This table gives calculated formation energy, density and mean nearest-neighbour distance for 14 crystals of two elements. The calculations used PET-MAD-S 1.6 and were run in UPET. Mean atomic masses were taken from the formulas rather than calculated.

| crystal | formation energy (eV/atom) | density (g/cm³) | mean atomic mass (u) | mean nearest-neighbour distance (Å) |
|---|---|---|---|---|
| TaN (zinc blende) | -0.83 | 12.2 | 97 | 2.048 |
| CuSe2 (Pnnm) | -0.14 | 6.3 | 74 | 2.413 |
| SiGe3 (R3m) | 0.01 | 4.6 | 61 | 2.415 |
| WB2 (P6/mmm) | -0.07 | 13.0 | 68 | 1.967 |
| GeC (R3m) | 0.35 | 5.9 | 42 | 1.977 |
| InAg3 (Cu3Au type) | -0.03 | 9.9 | 110 | 2.965 |
| Sn3As4 (I-43d) | 0.12 | 5.6 | 94 | 2.649 |
| ZrS2 (Pca2_1) | -1.72 | 4.2 | 52 | 2.541 |
| Ge5C3 (P-43m) | 0.59 | 5.8 | 50 | 2.082 |
| TaAs (I4_1md) | -0.63 | 12.3 | 128 | 2.614 |
| Ti2C (R-3m) | -0.79 | 4.5 | 36 | 2.108 |
| LiZn (Cmmm) | -0.21 | 4.2 | 36 | 2.596 |
| Au3Se2 (P-42_1m) | 0.15 | 11.0 | 150 | 2.611 |
| Ru2Mo (C2/c) | 0.01 | 11.6 | 99 | 2.659 |

The mean density is 5.4 g/cm³ among the 3 crystals that contain carbon and 8.6 g/cm³ among the others. Ordering the crystals by rising density puts them roughly in order of rising mean atomic mass too. WB2 and InAg3 are an exception. WB2 has a higher density than InAg3 (13.0 g/cm³ and 9.9 g/cm³), but a lower mean atomic mass (68 u and 110 u). The volume per atom explains it. For InAg3 it is 18.4 Å³, for WB2 only 8.7 Å³, so InAg3 ends up less dense despite its heavier atoms. GeC and SiGe3 break the pattern too. With 5.9 g/cm³, GeC has the higher density of the two, while SiGe3 has 4.6 g/cm³. Even so, GeC has the lower mean atomic mass: 42 u, compared with 61 u for SiGe3. More room per atom makes SiGe3 the less dense crystal, even though its atoms are heavier than those of GeC. Each takes up 22.1 Å³, compared with 11.9 Å³ in GeC.